Sheets that contain tellurium: calculated energy above the bulk and layer spacing

For 6 sheets that contain tellurium we collect here the energy above the bulk and layer spacing, obtained from calculations with LDA in SIESTA 5.4.2.

| crystal | form | energy above the bulk (J/m²) | layer spacing (Å) |
|---|---|---|---|
| ScSbTeSe2 | 3 layers | 0.456 | 9.57 |
| GaTe | 2 layers | 0.191 | 8.25 |
| WTe2 | 2 layers | 0.363 | 6.84 |
| VTe2 | 2 layers | 0.385 | 6.70 |
| NiTe | 2 layers | 0.647 | 6.54 |
| Cu2TeS | 2 layers | 0.732 | 5.58 |

Of the crystals in the table, ScSbTeSe2 has the largest layer spacing, at 9.57 Å, and Cu2TeS the smallest, at 5.58 Å. There is a general tendency for the layer spacing to be smaller where the energy above the bulk is higher. One exception is ScSbTeSe2: its energy above the bulk of 0.456 J/m² is higher than that of WTe2 (0.363 J/m²), but its layer spacing, 9.57 Å, is larger than the 6.84 Å of WTe2.